# Calculated density and lattice parameter a of crystals with the rock-salt structure

This table gives calculated values of density and lattice parameter a for 8 crystals with the rock-salt structure. The calculations were done with SCAN in VASP. The mean atomic mass is included for comparison. It follows from the formula rather than from the calculations.

```
crystal  density (g/cm³)  mean atomic mass (u)  a (Å)
CoO                  6.7                    37  4.201
FeO                  6.2                    36  4.254
PtB                 15.2                   103  4.477
ZrS                  5.8                    62  5.217
InPd                 9.3                   111  5.415
ScSi                 3.0                    37  5.461
AlCl                 1.9                    31  6.035
BaTe                 5.0                   132  7.077
```

The highest density in this table is that of PtB, 15.2 g/cm³, while the lowest is that of AlCl, 1.9 g/cm³. There is a tendency here: the higher the density, the smaller the lattice parameter a. It does not hold for every pair. Not every pair follows this. The lattice parameter a of PtB (4.477 Å) is larger than that of CoO (4.201 Å), even though PtB has a higher density, 15.2 g/cm³ against 6.7 g/cm³. The same thing happens with InPd and FeO. Although InPd has a higher density than FeO (9.3 g/cm³ versus 6.2 g/cm³), its lattice parameter a is larger (5.415 Å versus 4.254 Å).